Density of states near the Fermi level, density and formation energy of crystals that contain nitrogen

We calculated the density of states near the Fermi level, density and formation energy of 9 crystals that contain nitrogen with r2SCAN, using the unnamed code. The results are given in the table.

| crystal | structure | DOS within 0.2 eV of the Fermi level (states/eV per atom) | density (g/cm³) | formation energy (eV/atom) |
|---|---|---|---|---|
| Hf2CN | P-6m2 | 0.2 | 13.2 | -1.3786 |
| Ta2V2CN | P3m1 | 0.4 | 11.1 | -0.7819 |
| Zr3Hf2N5 | R-3m | 0.3 | 9.8 | -1.9243 |
| Nb2MoCN2 | P3m1 | 0.5 | 8.3 | -0.6931 |
| VMoN | I4_1md | 0.4 | 8.0 | -0.6756 |
| Nb3VN4 | Pmm2 | 0.2 | 7.9 | -1.2670 |
| Nb2V2CN3 | Imm2 | 0.5 | 7.2 | -1.0347 |
| Ag5Br2N | R-3m | 0.2 | 7.1 | 0.2248 |
| Y2Sc6CN | Fm-3m | 1.8 | 3.8 | -0.3674 |

The density tends to be lower in crystals whose formation energy is higher. Ta2V2CN and Nb3VN4 go against this tendency. The formation energy of Ta2V2CN is higher (-0.7819 eV/atom against -1.2670 eV/atom), yet its density is higher (11.1 g/cm³ against 7.9 g/cm³). At 13.2 g/cm³, the density of Hf2CN is the highest in the set. The density of Y2Sc6CN is the lowest, at 3.8 g/cm³.